This table holds calculated values of the effective electron mass, volume per atom and formation energy for 13 crystals that contain gallium. The calculations were done in Quantum ESPRESSO at the PBE level. We should keep in mind that the mean atomic mass comes from the formula alone, not from the calculations.

```
crystal             electron mass (mₑ)  mean atomic mass (u)  volume per atom (Å³)  formation energy (eV/atom)
AlGaAg2Te4 (I-4)                 0.068                 102.9                 31.58                      −0.320
SrLi3GaTe4 (P-43m)               0.270                  76.5                 32.08                      −0.733
BaLaGaO4 (I4mm)                  0.649                  58.6                 14.58                      −2.614
LaYGa2O6 (P4/mmm)                0.561                  46.3                 11.64                      −2.497
LaYGa2O6 (R32)                   0.488                  46.3                 11.79                      −2.615
AlGa4P4N (Cm)                    0.110                  44.4                 18.76                      −0.376
Ga3BP4 (P-43m)                   0.283                  43.0                 18.30                      −0.289
YScGaN3 (P3m1)                   0.374                  40.9                 11.96                      −1.139
MgGa2O4 (spinel)                 0.285                  32.5                 10.75                      −2.109
VGaO4 (Cmmm)                     0.729                  30.8                 10.21                      −1.995
AlGaO3 (R3c)                     0.324                  28.9                  9.40                      −2.372
LiGaO2 (P4/mmm)                  0.151                  27.2                  8.65                      −1.788
Al3GaO6 (Cm)                     0.349                  24.7                  9.88                      −2.674
```

There is a general tendency for the formation energy to be lower in crystals whose effective electron mass is larger. Not every pair follows this. Although VGaO4 has a larger effective electron mass than Al3GaO6 (0.729 mₑ against 0.349 mₑ), its formation energy is higher (−1.995 eV/atom against −2.674 eV/atom).